# Values of effective electron mass and formation energy for crystals that contain silicon

Calculations with PBE in CP2K yield the effective electron mass and formation energy of the 13 crystals that contain silicon in the table.

```
crystal                electron mass (mₑ)  formation energy (eV/atom)
Si6SnC7 (R3m)                       0.434                     -0.0169
Si5GeC6 (P31m)                      0.349                     -0.1528
SrSiGe2S5 (Cm)                      1.609                     -0.6274
SiGeN2O (P2_1)                      0.429                     -1.0304
Zr5SiN8 (R-3m)                      0.346                     -1.3063
ZrHfSiN4 (I2_12_12_1)               0.571                     -1.4446
Si2GeSn3O12 (P1)                    0.476                     -1.7003
SnSiO4 (P2)                         0.515                     -1.8986
SiGeO4 (I-4m2)                      0.362                     -1.9307
SnSiO4 (F222)                       0.598                     -1.9751
Li2Al2SiGe3O12 (P1)                 0.439                     -2.1862
MgZnSi2O6 (R3)                      0.360                     -2.3687
Hf2Si4GeSnO16 (P-4m2)               0.443                     -2.4594
```

In this table, the formation energy and the effective electron mass show no clear connection.